Computed density and formation energy for crystals that contain copper

I calculated the density and formation energy of 12 crystals that contain copper with PBE+D4 in VASP and list the results in the table below.

| crystal | density (g/cm³) | formation energy (eV/atom) |
|---|---|---|
| CuCl2 (R-3m) | 3.779 | -0.52 |
| CuHgTeS (P3m1) | 7.062 | -0.08 |
| InCu2Ag (P4/mmm) | 9.535 | 0.04 |
| InCuAgAu (P4/mmm) | 11.999 | -0.04 |
| Al5CuS8 (F-43m) | 3.111 | -1.14 |
| Cu6Br3N (Fm-3m) | 6.255 | 0.22 |
| CuCl2 (fluorite) | 3.942 | -0.13 |
| CuCl2 (P4/mmm) | 2.973 | -0.33 |
| Cu2SbI (P3m1) | 6.103 | 0.02 |
| Li2CuSb (Heusler) | 5.405 | -0.26 |
| GaCuTeSe (P4/mmm) | 7.051 | -0.16 |
| CuCl2 (C2/m) | 3.446 | -0.57 |

- Of all entries, InCuAgAu has the highest density (11.999 g/cm³) and CuCl2 (P4/mmm) the lowest (2.973 g/cm³).
- A higher formation energy mostly goes along with a higher density in this set.
- Compare Cu6Br3N and InCuAgAu. The formation energy of Cu6Br3N is higher (0.22 eV/atom against -0.04 eV/atom), but its density is lower (6.255 g/cm³ against 11.999 g/cm³), contrary to the tendency.
- Likewise, the formation energy of CuCl2 (P4/mmm) (-0.33 eV/atom) is higher than that of CuCl2 (C2/m) (-0.57 eV/atom), while the density of CuCl2 (P4/mmm) (2.973 g/cm³) is lower than that of CuCl2 (C2/m) (3.446 g/cm³).
- The 4 crystals that contain chlorine have a mean density of 3.535 g/cm³, against 7.065 g/cm³ for the rest.

These calculations do not show whether all of these crystals can be made, and some of them exist only on paper.